Here we look at 10 point defects in crystals that contain indium. For each one, the distance to the site's neighbours and change in volume per atom were computed with PBEsol, using VASP, and the results are collected in the table.

| crystal | crystal structure | defect | mean distance to neighbours (Å) | change in volume (%) |
|---|---|---|---|---|
| In5BP2N4 | P3m1 | Sn-doped, cell of 36 atoms | 2.12 | 0.6 |
| GaIn4As5 | R3m | N-doped, cell of 30 atoms | 2.23 | -3.9 |
| Sc4InN5 | R-3m | 25% Hf | 2.23 | 0.1 |
| Sc5InN6 | P-3m1 | Zr-doped, cell of 36 atoms | 2.23 | 0.2 |
| GaInAsP | R3m | Si-doped, cell of 32 atoms | 2.40 | -0.5 |
| AlIn5P6 | P-4m2 | Ga-doped, cell of 48 atoms | 2.41 | 0.0 |
| Ga5InAs5P | P3m1 | S-doped, cell of 36 atoms | 2.47 | 0.5 |
| InAs | zinc blende | 12.5% Nb | 2.53 | -1.0 |
| In6SbAs5 | P3m1 | 16.7% Cd | 2.64 | -0.7 |
| Ga2In3P5 | I-4m2 | 20% Te | 2.80 | 10.0 |

Scanning the distance to the site's neighbours column, you will find the largest value for Ga2In3P5 with 20% Te, at 2.80 Å, and the smallest for Sn-doped In5BP2N4, at 2.12 Å. If you look for a link between distance to the site's neighbours and change in volume per atom here, you will not find a clear one.